## Computed maximum atomic spin moments for a set of crystals of space group P-1

For 19 crystals of space group P-1, the maximum atomic spin moments were calculated with r2SCAN in VASP 6.6.1. The values are given below. Relaxation of the structures had been done with PBE+U in advance. Unlike the other columns, the mean atomic mass is fixed by the formula.

| crystal | mean atomic mass (u) | max. spin moment of an atom (μB) |
|---|---|---|
| MnPtBiO5 | 67.4 | 3.7 |
| Cs6MnGe2O8 | 66.2 | 4.5 |
| K2CrI6O18 | 43.7 | 2.1 |
| Sr4VMo2O12 | 41.3 | 0.9 |
| Ni5Ag2Ge4O14 | 40.9 | 1.7 |
| V3Cd2NiO8 | 40.3 | 1.8 |
| Fe2HgAs4O14 | 39.8 | 4.2 |
| RbCrAsO4 | 39.5 | 3.7 |
| Na2CrAgO3 | 36.3 | 2.9 |
| Mn3FeCu3O8 | 36.0 | 4.3 |
| Sr2Zn5Ni2F18 | 35.6 | 1.8 |
| VFe6AgO12 | 34.3 | 4.0 |
| KFeGe3O8 | 33.9 | 4.1 |
| VMn4CoO8 | 32.7 | 4.5 |
| Ca2YV3O8 | 32.1 | 1.8 |
| LiMn2Ge3O9 | 31.9 | 4.5 |
| V2NiO6 | 28.5 | 1.6 |
| Na3V2MnO6 | 26.8 | 3.8 |
| Na3LiCrO4 | 21.3 | 1.8 |

For Ca2YV3O8 and LiMn2Ge3O9, the mean atomic masses nearly coincide at 32.1 u and 31.9 u, whereas the maximum atomic spin moment is 1.8 μB for Ca2YV3O8 and 4.5 μB for LiMn2Ge3O9. The maximum atomic spin moment does not follow the mean atomic mass in any clear way here.